Worked example with zirconium-doped crystals: distance to the site's neighbours and density of states near the Fermi level

In this example, the unnamed code and PBEsol were used to calculate the distance to the site's neighbours and density of states near the Fermi level for 13 zirconium-doped crystals, and the results are collected in the table below.

```
crystal     crystal structure                      defect  mean distance to neighbours (Å)  DOS within 0.4 eV of the Fermi level (states/eV per atom)
HfNi2             cubic Laves  Zr-doped, cell of 24 atoms                            2.872                                                       0.78
Hf3TiC4                  C2/m  Zr-doped, cell of 32 atoms                            2.302                                                       0.15
TiCo2NiSi5               Imm2  Zr-doped, cell of 36 atoms                            2.645                                                       0.39
Ta4Ru3W                I4/mmm  Zr-doped, cell of 32 atoms                            2.766                                                       0.82
Ti2MnFeO6                  R3  Zr-doped, cell of 40 atoms                            2.092                                                       0.42
MoN                  P6_3/mmc  Zr-doped, cell of 72 atoms                            2.238                                                       0.41
HfN                 rock salt  Zr-doped, cell of 54 atoms                            2.282                                                       0.28
CoPtO2                   R-3m  Zr-doped, cell of 28 atoms                            2.055                                                       0.35
GdO               zinc blende  Zr-doped, cell of 32 atoms                            2.070                                                       1.36
HfTiSi2Ge2               F222  Zr-doped, cell of 36 atoms                            2.825                                                       0.35
Li5TiAs2N              P4/mmm  Zr-doped, cell of 36 atoms                            2.124                                                       0.17
TiS                 NiAs type  Zr-doped, cell of 36 atoms                            2.518                                                       0.56
Ti3SeS2                    Cm  Zr-doped, cell of 36 atoms                            2.558                                                       0.33
```

Comparing distance to the site's neighbours and density of states near the Fermi level in this table, no clear relation between the two appears. Splitting the table into two groups helps. Those that contain oxygen, 3 crystals in all, average 2.072 Å in distance to the site's neighbours, compared with 2.513 Å for the rest. Compare Zr-doped Ti2MnFeO6 and Zr-doped GdO: their distance to the site's neighbours is nearly the same (2.092 Å and 2.070 Å), but their density of states near the Fermi level differs clearly (0.42 states/eV per atom and 1.36 states/eV per atom). Looking down the column, Zr-doped HfNi2 has the largest distance to the site's neighbours in the table (2.872 Å), while Zr-doped CoPtO2 has the smallest (2.055 Å).